The table below lists the elastic constant C33 and mean nearest-neighbour distance of 15 crystals that contain tantalum, all calculated with EAM in LAMMPS.

| crystal | C33 (GPa) | mean nearest-neighbour distance (Å) |
|---|---|---|
| TiTaAg2 (P-6m2) | 198.44 | 2.88 |
| Ta2Co9W (R3m) | 335.98 | 2.56 |
| TiTaAl5Co (P4/mmm) | 115.54 | 2.74 |
| TaPtMo2 (P4_2/mmc) | 453.43 | 2.62 |
| Ta5Co11 (P4mm) | 274.65 | 2.58 |
| Ti2TaW5 (I4/mmm) | 360.53 | 2.78 |
| Ta2Cu3Ag (P3m1) | 195.87 | 2.67 |
| Ta6Co7 (R-3m) | 286.48 | 2.56 |
| TaCoW (P3m1) | 270.63 | 2.68 |
| Ti3Ta2 (P3m1) | 207.04 | 2.91 |
| Ta2Al5Ag (P4/mmm) | 100.82 | 2.76 |
| TaW2Mo (P4mm) | 411.83 | 2.76 |
| Ta2Co (I4/mcm) | 189.71 | 2.58 |
| TaAl5CuW (P4/mmm) | 133.65 | 2.72 |
| TiTaCu2Ag (I4mm) | 142.59 | 2.72 |

Knowing the mean nearest-neighbour distance of a crystal here says little about its elastic constant C33. These results say nothing about whether each crystal can be made. Some of them have so far existed only on paper.